Sheets that contain tellurium: electron affinity and ionisation energy

This table covers 15 sheets that contain tellurium. Its columns give the electron affinity and ionisation energy. The numbers come from PBE0@PBE calculations run in GPAW 26.7.0. The crystal structures were relaxed before these calculations. This was done with another method, PBE+D3(BJ).

\begin{tabular}{lrrr}
\hline
crystal & form & electron affinity (eV) & ionisation energy (eV) \\
\hline
MoTeSe & 2 layers & 3.0 & 4.6 \\
Ga4TeSe2S & 2 layers & 3.3 & 6.0 \\
MoTeS & single layer & 3.3 & 5.6 \\
GaTe & turned 180°, Te over a hollow & 3.4 & 5.4 \\
Sb2Te3 & 2 layers & 3.6 & 5.1 \\
As2Te3 & single layer & 3.7 & 5.3 \\
GaTeCl & 2 layers & 3.7 & 7.3 \\
Ga2TeSe & 2 layers & 3.7 & 6.1 \\
SbAsTe2S & 2 layers & 3.8 & 5.1 \\
BiSbTe3 & single layer & 3.8 & 5.6 \\
CdPbTe2 & 2 layers & 4.1 & 6.0 \\
Bi2Te2S & 2 layers & 4.2 & 5.5 \\
BiSbTe2Se & 3 layers & 4.2 & 5.2 \\
Sb2TeSe2 & 3 layers & 4.3 & 5.4 \\
Bi2TeSe2 & 2 layers & 4.4 & 6.1 \\
\hline
\end{tabular}

Which crystal has the largest electron affinity? The answer is Bi2TeSe2, with 4.4 eV. The smallest electron affinity is found for MoTeSe, with 3.0 eV. The ionisation energy does not rise or fall in any clear way with the electron affinity. For these crystals, the two seem unrelated. Some crystals contain bismuth. There are 4 of them. On average, their electron affinity is 4.2 eV. For the others, the average is 3.6 eV.